### Calculated formation energy and volume per atom of crystals that contain aluminium

We consider 15 crystals that contain aluminium. Their formation energy and volume per atom were calculated at the PET-OMAD-S level with UPET 0.3.1 and are listed in the table.

```json
[
  {"crystal": "Al2GaBN4", "structure": "Pm", "formation energy (eV/atom)": -1.04, "volume per atom (Å³)": 9.483},
  {"crystal": "AlGa4N5", "structure": "I-4m2", "formation energy (eV/atom)": -0.78, "volume per atom (Å³)": 11.202},
  {"crystal": "Y3Al2BN6", "structure": "P3m1", "formation energy (eV/atom)": -1.03, "volume per atom (Å³)": 13.444},
  {"crystal": "Y2AlGaN4", "structure": "Pmm2", "formation energy (eV/atom)": -1.17, "volume per atom (Å³)": 13.488},
  {"crystal": "Al8Cu4AgIr3", "structure": "Cm", "formation energy (eV/atom)": -0.35, "volume per atom (Å³)": 14.686},
  {"crystal": "Al3CuPt", "structure": "P3m1", "formation energy (eV/atom)": -0.59, "volume per atom (Å³)": 15.307},
  {"crystal": "AlW6", "structure": "Fmmm", "formation energy (eV/atom)": 0.02, "volume per atom (Å³)": 15.534},
  {"crystal": "HfAlPd2", "structure": "I4/mmm", "formation energy (eV/atom)": -0.83, "volume per atom (Å³)": 16.023},
  {"crystal": "AlGa2BAs4", "structure": "P3m1", "formation energy (eV/atom)": -0.11, "volume per atom (Å³)": 20.431},
  {"crystal": "AlGaAg2Se2S2", "structure": "P-4", "formation energy (eV/atom)": -0.56, "volume per atom (Å³)": 22.429},
  {"crystal": "Al2Ga3InAs4P2", "structure": "P1", "formation energy (eV/atom)": -0.35, "volume per atom (Å³)": 22.706},
  {"crystal": "Al2Ga3InAs6", "structure": "P3m1", "formation energy (eV/atom)": -0.31, "volume per atom (Å³)": 23.667},
  {"crystal": "Al2InAs2P", "structure": "P3m1", "formation energy (eV/atom)": -0.36, "volume per atom (Å³)": 23.704},
  {"crystal": "AlGaIn3As3P2", "structure": "Cm", "formation energy (eV/atom)": -0.27, "volume per atom (Å³)": 24.772},
  {"crystal": "Al3GaIn5Sb3As6", "structure": "P31m", "formation energy (eV/atom)": -0.18, "volume per atom (Å³)": 27.755}
]
```

A larger volume per atom is mostly accompanied by a higher formation energy in this set, though not in every case. Al2InAs2P runs against this trend. Its volume per atom is larger than that of AlW6 (23.704 Å³ against 15.534 Å³), yet its formation energy is lower (-0.36 eV/atom against 0.02 eV/atom). A mean formation energy of -1.00 eV/atom is found for the 4 crystals that contain nitrogen, compared with -0.35 eV/atom for the rest. Al3CuPt and AlW6 have nearly the same volume per atom, 15.307 Å³ and 15.534 Å³, but clearly different formation energies, -0.59 eV/atom and 0.02 eV/atom. Of all entries, AlW6 shows the highest formation energy and Y2AlGaN4 the lowest, at 0.02 eV/atom and -1.17 eV/atom respectively.